**Computed distance to the site's neighbours and density of states near the Fermi level of point defects in crystals that contain magnesium**

We calculated the distance to the site's neighbours and density of states near the Fermi level of 13 point defects in crystals that contain magnesium with r2SCAN, using the unnamed plane-wave code, and the results are collected in the table.

| crystal | crystal structure | defect | mean distance to neighbours (Å) | DOS within 0.4 eV of the Fermi level (states/eV per atom) |
|---|---|---|---|---|
| LiMg7 | P-6m2 | 11.1% Zr | 3.16 | 0.37 |
| Mg2TaPt3 | P4/mmm | Cd-doped, cell of 24 atoms | 2.84 | 0.41 |
| YMgAg | P-62m | Cu-doped, cell of 27 atoms | 2.99 | 0.80 |
| MgRh6As4 | P-6m2 | Fe-doped, cell of 33 atoms | 2.35 | 0.47 |
| Mg6CuSb | Amm2 | 8.33% Cd | 3.09 | 0.31 |
| Ba2MgGa7 | P-4m2 | Sn-doped, cell of 40 atoms | 2.78 | 0.26 |
| CaMgHf2P4 | P4/mmm | Au-doped, cell of 64 atoms | 2.54 | 0.21 |
| MgPd3 | Cu3Au type | 25% Ce | 2.85 | 0.65 |
| MgAu2Sn2Pb | R3m | 25% Ge | 2.74 | 0.39 |
| Mg2Ga3Ru | R-3m | Zn-doped, cell of 24 atoms | 2.80 | 0.37 |
| BaMg2Zn2Si3 | P-4m2 | La-doped, cell of 32 atoms | 3.39 | 0.14 |
| MgB2 | P6/mmm | C-doped, cell of 72 atoms | 1.69 | 0.21 |
| MgAl2Cu | Cmcm | Cd-doped, cell of 48 atoms | 2.99 | 0.25 |

The highest density of states near the Fermi level in the table belongs to Cu-doped YMgAg, at 0.80 states/eV per atom, and the lowest to La-doped BaMg2Zn2Si3, at 0.14 states/eV per atom. If we set the distance to the site's neighbours against the density of states near the Fermi level, no clear pattern emerges for these crystals. By distance to the site's neighbours alone, MgPd3 with 25% Ce (2.85 Å) and Zn-doped Mg2Ga3Ru (2.80 Å) are hard to tell apart. Their densities of states near the Fermi level, 0.65 states/eV per atom and 0.37 states/eV per atom, are clearly different.